This table gives the change in volume per atom and maximum atomic spin moment of 8 manganese-doped crystals. The figures were calculated, using PBE within VASP.

```
crystal  crystal structure                      defect  change in volume (%)  max. spin moment of an atom (μB)
CuS2                  Pa-3  Mn-doped, cell of 24 atoms                  −0.9                              2.31
Mo                     bcc  Mn-doped, cell of 32 atoms                  −0.6                              2.60
AlMo3                Pm-3n  Mn-doped, cell of 32 atoms                  −0.1                              2.80
Fe                     bcc  Mn-doped, cell of 32 atoms                  −0.1                              2.36
HfFe2          cubic Laves  Mn-doped, cell of 24 atoms                   0.0                              1.92
AlNi             CsCl type  Mn-doped, cell of 32 atoms                   0.1                              3.41
FeNi3           Cu3Au type  Mn-doped, cell of 32 atoms                   0.2                              3.35
Cu                     fcc  Mn-doped, cell of 27 atoms                   0.8                              3.58
```

The largest change in volume per atom in the table belongs to Mn-doped Cu, at 0.8 %, and the smallest to Mn-doped CuS2, at −0.9 %. There is a tendency, rather than a strict rule, for a larger change in volume per atom to accompany a larger maximum atomic spin moment. Compare Mn-doped HfFe2 with Mn-doped Mo. The change in volume per atom is 0.0 % for Mn-doped HfFe2 and −0.6 % for Mn-doped Mo, so Mn-doped HfFe2 has the larger change in volume per atom, but its maximum atomic spin moment is smaller: 1.92 μB against 2.60 μB.